Listed below are 14 crystals of space group Cm with their volume per atom and band gap, all calculated with LDA in VASP 6.6.1.

\begin{tabular}{lrr}
\hline
crystal & volume per atom (Å³) & band gap (eV) \\
\hline
AlGa2In3P6 & 22.237 & 1.04 \\
Ru5Mo & 13.442 & 0.00 \\
Ta2W2Mo2As5P & 15.811 & 0.00 \\
Mg2ZnHg3Te6 & 32.020 & 0.36 \\
Zn4TeSe3 & 23.016 & 0.82 \\
ZnCd2SeS2 & 23.096 & 0.87 \\
Zn6Te3SeS2 & 23.151 & 0.95 \\
ZrTi2GeO8 & 11.635 & 2.51 \\
Y2ScAlGaIn3N8 & 11.652 & 1.22 \\
TaVSb2O10 & 12.983 & 1.10 \\
Pt3Se4S2 & 18.454 & 0.00 \\
Zn2Al3GaO8 & 9.803 & 2.47 \\
Al3In2CuO8 & 10.751 & 0.00 \\
ZrHf5C3N3 & 11.655 & 0.00 \\
\hline
\end{tabular}

Values of volume per atom range from 9.803 Å³ for Zn2Al3GaO8 up to 32.020 Å³ for Mg2ZnHg3Te6. Comparing band gap with volume per atom across the entries reveals no clear pattern. The 3 crystals that contain tellurium have a mean volume per atom of 26.062 Å³, the others one of 14.684 Å³.

With LDA, calculated band gaps usually come out smaller than measured values.